Crystals of space group P3m1: Debye temperature, elastic constant C33 and elastic constant C12

For 16 crystals of space group P3m1, Debye temperature, elastic constant C33 and elastic constant C12 were calculated with PET-OMat-S using UPET 0.3.1. The results are given below.

```
crystal     elastic Debye temperature (K)  C33 (GPa)  C12 (GPa)
Ga3BiSbP                           232.84      95.29         30
Zn4TeSe2S                          259.91     108.29         39
Mg3Cd3TeS5                         238.66      81.67         40
Si5Ge                              543.07     175.91         44
In2Cu2Bi                           133.50      73.04         57
Al4CoCu3                           370.19     157.84         92
CdCo2O3                            292.66     203.21         92
TiAl2W3C2                          432.87     304.82         92
Hf2TaSiC2                          443.41     348.85        110
Ni2AuPtSi2                         272.45     148.81        126
Ti2VSiC4                           596.44     229.70        128
Hf2NbMoN4                          528.05     562.36        131
HfTiVN3                            606.47     414.73        133
V4WCN4                             811.79     783.64        169
TiTaNbN3                           506.01     381.54        170
TaWN                               206.84     388.17        219
```

Of all entries, TaWN shows the highest elastic constant C12 (219 GPa) and Ga3BiSbP the lowest (30 GPa). The data show a tendency for elastic constant C33 to increase with elastic constant C12: entries with a higher elastic constant C12 mostly have a higher elastic constant C33. In2Cu2Bi and Zn4TeSe2S do not follow this tendency. In2Cu2Bi has the higher elastic constant C12 (57 GPa against 39 GPa), but its elastic constant C33 is lower (73.04 GPa against 108.29 GPa).